# Computed electron affinity, band gap and ionisation energy of films with (010) faces

For 16 films with (010) faces, the electron affinity, band gap and ionisation energy given here come from optB88-vdW calculations run in CP2K. Structures used here come from an earlier relaxation with PBEsol.

```
crystal          crystal structure    film  electron affinity (eV)  band gap (eV)  ionisation energy (eV)
HfTiO4(010)                     Pc  15.8 Å                     5.1            3.1                    8.24
TiPdSi2(010)                Pmc2_1   4.8 Å                     4.6            0.2                    4.81
PdSeS(010)                  Pca2_1   5.7 Å                     4.6            0.9                    5.42
MgZn3O4(010)                    Cm   8.1 Å                     4.4            1.7                    6.16
Al2O3(010)                    Pbcn   7.2 Å                     4.3            2.4                    6.69
Ga2Se3(010)                     Cc   5.8 Å                     4.2            1.4                    5.65
Ge2Sb2Te5(010)                  Cm  12.0 Å                     4.2            0.3                    4.53
ZnCd2Te3(010)                 Imm2  20.2 Å                     4.0            1.2                    5.23
Si2GeC(010)                     Cm   3.4 Å                     4.0            0.9                    4.89
LiGaS2(010)                 Pna2_1  15.8 Å                     3.8            2.8                    6.59
Sc2AlIn2N5(010)               Imm2   6.8 Å                     3.5            1.0                    4.44
Y2Sc3N5(010)                  Immm   9.3 Å                     3.4            0.2                    3.59
YSc3InN5(010)                 Imm2   9.2 Å                     3.3            0.8                    4.05
AlBN2(010)                      Cm   6.8 Å                     3.0            1.9                    4.84
Y4InN5(010)                   Immm   7.3 Å                     2.9            0.9                    3.71
BaH2(010)                     Pnma   6.2 Å                     1.3            2.5                    3.83
```

- Where the electron affinity is larger, the ionisation energy is mostly higher too.
- The tendency does not hold for TiPdSi2(010) and LiGaS2(010). With a larger electron affinity (4.6 eV against 3.8 eV), TiPdSi2(010) still has a lower ionisation energy (4.81 eV against 6.59 eV).
- The ionisation energies span 3.59 eV (Y2Sc3N5(010)) to 8.24 eV (HfTiO4(010)).